### Calculated maximum atomic spin moments for crystals that contain strontium

Below you'll find the maximum atomic spin moments of 14 crystals that contain strontium. Everything was calculated in VASP at the r2SCAN level. Before any of this, the crystal structures were relaxed using PBE+U. The mean atomic mass is fixed by the formula alone and isn't an output of the calculations.

\begin{tabular}{lrr}
\hline
crystal & max. spin moment of an atom (μB) & mean atomic mass (u) \\
\hline
Sr5Fe2IrO10 (I4/mmm) & 3.8 & 50.11 \\
SrFe2Sb2O7 (R32) & 3.9 & 46.24 \\
Sr2LaCr2O7 (I4mm) & 2.5 & 44.18 \\
Sr3CrRuO7 (Amm2) & 2.6 & 43.99 \\
SrInNiF7 (C2/c) & 1.8 & 39.41 \\
SrNbNi4O8 (P4/m) & 1.2 & 38.81 \\
Sr5Cr3Fe2O14 (P-3m1) & 4.0 & 38.74 \\
SrCr2Mo2O9 (I4/mmm) & 3.3 & 37.68 \\
Sr3Ni10O17 (C2/m) & 1.8 & 37.39 \\
Sr2VAs2O9 (Cc) & 1.1 & 37.14 \\
SrNb2V2O11 (R-3m) & 0.0 & 34.46 \\
SrCoSiO4 (Pnma) & 2.7 & 34.09 \\
SrMn3O7 (Pmmn) & 2.8 & 33.13 \\
SrMn2P2O10 (Fddd) & 3.4 & 27.96 \\
\hline
\end{tabular}

As far as this table goes, maximum atomic spin moment and mean atomic mass look unrelated.